# Volume per atom and band gap for a set of crystals of space group R-3m that contain sulfur

The table below lists the volume per atom and band gap of 11 crystals of space group R-3m that contain sulfur, as calculated with AM05 in VASP. The values of the mean atomic mass follow directly from the chemical formula and are not calculated results.

<table>
<tr><th>crystal</th><th>volume per atom (Å³)</th><th>band gap (eV)</th><th>mean atomic mass (u)</th></tr>
<tr><td>CoNiS2</td><td>14.61</td><td>0.00</td><td>45</td></tr>
<tr><td>BePbS2</td><td>18.11</td><td>0.00</td><td>70</td></tr>
<tr><td>CdHgS2</td><td>20.25</td><td>0.00</td><td>94</td></tr>
<tr><td>Cd2SeS</td><td>21.19</td><td>0.00</td><td>84</td></tr>
<tr><td>MgPbS2</td><td>21.64</td><td>0.80</td><td>74</td></tr>
<tr><td>CdPbS2</td><td>22.73</td><td>0.78</td><td>96</td></tr>
<tr><td>ZrSn3S8</td><td>23.51</td><td>0.64</td><td>59</td></tr>
<tr><td>PbSnS2</td><td>24.76</td><td>0.00</td><td>98</td></tr>
<tr><td>Sn2SeS</td><td>25.14</td><td>0.00</td><td>87</td></tr>
<tr><td>Pb7Se3S4</td><td>26.96</td><td>0.26</td><td>130</td></tr>
<tr><td>Pb2SeS</td><td>27.30</td><td>0.29</td><td>131</td></tr>
</table>

A higher mean atomic mass tends to go with a larger volume per atom in this table. CdHgS2 and ZrSn3S8 run against this tendency. Although CdHgS2 has the higher mean atomic mass (94 u, compared with 59 u for ZrSn3S8), its volume per atom of 20.25 Å³ is smaller than the 23.51 Å³ of ZrSn3S8.